MACE calculations with MACE-MPA-0 provided the density, formation energy and volume per atom of the 12 crystals that contain aluminium in the table.

| crystal | structure | density (g/cm³) | formation energy (eV/atom) | volume per atom (Å³) |
|---|---|---|---|---|
| La3YAl4O12 | Im-3m | 6.13 | −3.43 | 10.902 |
| Ce2AlBiO6 | P4/mmm | 7.28 | −2.40 | 13.972 |
| Al8Co3Cu3Pt2 | Pmm2 | 7.88 | −0.55 | 12.829 |
| Al3Ga3As4P2 | P-4m2 | 3.99 | −0.45 | 22.596 |
| Ti3Al2Mo | P-3m1 | 5.13 | −0.36 | 15.834 |
| AlGaIn2AsN3 | Pm | 5.78 | −0.29 | 15.932 |
| Al2GaBP4 | Cm | 2.94 | −0.21 | 18.255 |
| AlNi6Cu | P4/mmm | 8.19 | −0.19 | 11.224 |
| Al3GaSb4 | I-42m | 4.43 | −0.17 | 29.878 |
| Al5CoW2 | P4/mmm | 8.20 | −0.10 | 14.219 |
| Ta3Al2SiC5 | P1 | 9.08 | −0.05 | 11.388 |
| Al4Ni2W3 | C222 | 10.18 | 0.02 | 14.086 |

- The density is highest for Al4Ni2W3, at 10.18 g/cm³, and lowest for Al2GaBP4, at 2.94 g/cm³.
- Crystals with a larger volume per atom generally have a lower density.
- Although Al4Ni2W3 has a larger volume per atom than La3YAl4O12 (14.086 Å³ and 10.902 Å³), its density of 10.18 g/cm³ is higher than the 6.13 g/cm³ of La3YAl4O12.
- The higher density of Al4Ni2W3 relative to La3YAl4O12, despite its larger volume per atom, follows from its mean atomic mass: 86.31 u for Al4Ni2W3 compared with 40.28 u for La3YAl4O12.
- The 4 crystals in the table that contain gallium differ in mean density from the others: 4.29 g/cm³ compared with 7.76 g/cm³.
- The volume per atom of Ce2AlBiO6 (13.972 Å³) is close to that of Al4Ni2W3 (14.086 Å³). Their density, however, differs clearly, at 7.28 g/cm³ and 10.18 g/cm³.